## Lattice parameter b and lattice parameter c for a set of crystals of space group Pmm2 that contain iodine

This table records the lattice parameter b and lattice parameter c calculated for 6 crystals of space group Pmm2 that contain iodine. Quantum ESPRESSO 7.5 was used with PBE throughout.

\begin{tabular}{lrr}
\hline
crystal & b (Å) & c (Å) \\
\hline
BaPbAsI & 5.4510 & 8.354 \\
BaPbPI & 5.2347 & 8.448 \\
SrPbPI & 4.9733 & 8.426 \\
CaMgAsI & 4.7871 & 6.865 \\
CaPbPI & 4.7349 & 8.318 \\
MgCuPI & 4.3465 & 6.437 \\
\hline
\end{tabular}

Crystals with a larger lattice parameter b mostly had a larger lattice parameter c as well. One counterexample was BaPbAsI, whose lattice parameter b of 5.4510 Å was larger than that of BaPbPI, at 5.2347 Å. Its lattice parameter c, 8.354 Å, was nevertheless smaller than the 8.448 Å found for BaPbPI. The largest lattice parameter c in the table, 8.448 Å, was found for BaPbPI. The smallest, 6.437 Å, was found for MgCuPI. The lattice parameter c increased at every step down the group in the series CaPbPI 8.318 Å, SrPbPI 8.426 Å, BaPbPI 8.448 Å.